This entry lists 6 crystals of four elements together with their shear modulus, isotopically pure lattice thermal conductivity at 300 K and minimum optical phonon frequency, which I obtained from PBEsol calculations in the unnamed plane-wave code.

| crystal | structure | shear modulus (GPa) | lattice thermal conductivity at 300 K, single isotopes (W/(m K)) | min. optical phonon at Γ (cm⁻¹) |
|---|---|---|---|---|
| Hg4Te2SeS | P3m1 | 13.45 | 1 | 16.3 |
| MgCd3Te2Se2 | P3m1 | 13.15 | 4 | 24.4 |
| AlIn2BiAs2 | Cm | 23.84 | 6 | 30.6 |
| Zn4Te2SeS | P3m1 | 26.22 | 8 | 34.6 |
| AlGa3Bi2As2 | Cmm2 | 28.46 | 10 | 39.5 |
| CaTi2PbO6 | Pmm2 | 39.32 | 3 | 81.1 |

Where the minimum optical phonon frequency is higher, the shear modulus tends to be higher too, with some exceptions. MgCd3Te2Se2 does not fit this: its minimum optical phonon frequency is higher than that of Hg4Te2SeS (24.4 cm⁻¹ against 16.3 cm⁻¹), yet its shear modulus is lower (13.15 GPa against 13.45 GPa). Averaged over the 3 crystals that contain selenium, the shear modulus is 17.61 GPa. For the rest it is 30.54 GPa. Of all entries, CaTi2PbO6 comes out with the highest shear modulus (39.32 GPa), while MgCd3Te2Se2 has the lowest (13.15 GPa).